## Computed mean nearest-neighbour distance and surface energy of films with (11-20) faces

Below are calculated mean nearest-neighbour distance and surface energy for 11 films with (11-20) faces. The calculations used LDA and ran in Quantum ESPRESSO.

```
crystal           crystal structure    film  mean nearest-neighbour distance (Å)  surface energy (J/m²)
Hg3TeS2(11-20)                 P3m1   8.5 Å                               2.5118                   0.22
MnCdTe2(11-20)                P-3m1   8.1 Å                               2.7903                   0.37
GePb(11-20)                    R-3m   6.9 Å                               2.7369                   0.43
NaYF4(11-20)                   R-3m   3.8 Å                               2.1320                   0.55
SbAs(11-20)                     R3m  10.1 Å                               2.6236                   0.59
MnBi(11-20)               NiAs type   4.1 Å                               2.6628                   0.85
LiAsO3(11-20)                   R-3   4.8 Å                               1.7591                   1.02
Si2Ge2SnC(11-20)               P3m1   7.5 Å                               2.1503                   1.27
YCoO3(11-20)                   R-3c   5.3 Å                               1.9134                   1.51
GaInN2(11-20)                  P3m1  10.0 Å                               1.9410                   1.55
ScGaN2(11-20)                  R-3m   7.7 Å                               2.0481                   2.60
```

MnCdTe2(11-20) has the largest mean nearest-neighbour distance in the table, at 2.7903 Å. LiAsO3(11-20) has the smallest, at 1.7591 Å. Crystals with a higher surface energy mostly have a smaller mean nearest-neighbour distance. The rule is not strict, though. ScGaN2(11-20) and LiAsO3(11-20) go against the trend. The surface energy is 2.60 J/m² for ScGaN2(11-20) and 1.02 J/m² for LiAsO3(11-20). But the mean nearest-neighbour distance is 2.0481 Å for ScGaN2(11-20) and 1.7591 Å for LiAsO3(11-20), so it is larger for ScGaN2(11-20).